# Band gaps of crystals of space group I-43m

For 10 crystals of space group I-43m, the band gaps were calculated with HSE06@PBE in GPAW. The results are listed in the table below. All calculations used structures previously relaxed with PBE. The mean atomic mass is obtained from the formula alone and is not an outcome of the calculations.

```
crystal     band gap (eV)  mean atomic mass (u)
Si                  1.867                 28.09
Tl3SbS4             2.196                107.89
Na3NbSe4            2.268                 59.72
Na3SbSe4            1.861                 63.33
Al6Cd4SO12          4.215                 36.33
NbTl3Se4            2.847                127.74
Na3TaSe4            2.578                 70.73
Ca4Al6O13           5.485                 23.05
In3SbS4             1.310                 74.31
Na3PSe4             2.085                 51.98
```

Ca4Al6O13 has the largest band gap in the table (5.485 eV). The smallest band gap is found for In3SbS4 (1.310 eV). Here the mean atomic mass and the band gap do not vary together in any recognizable way. Averaged over the 3 crystals that contain antimony, the band gap is 1.789 eV, compared with 3.049 eV for the rest.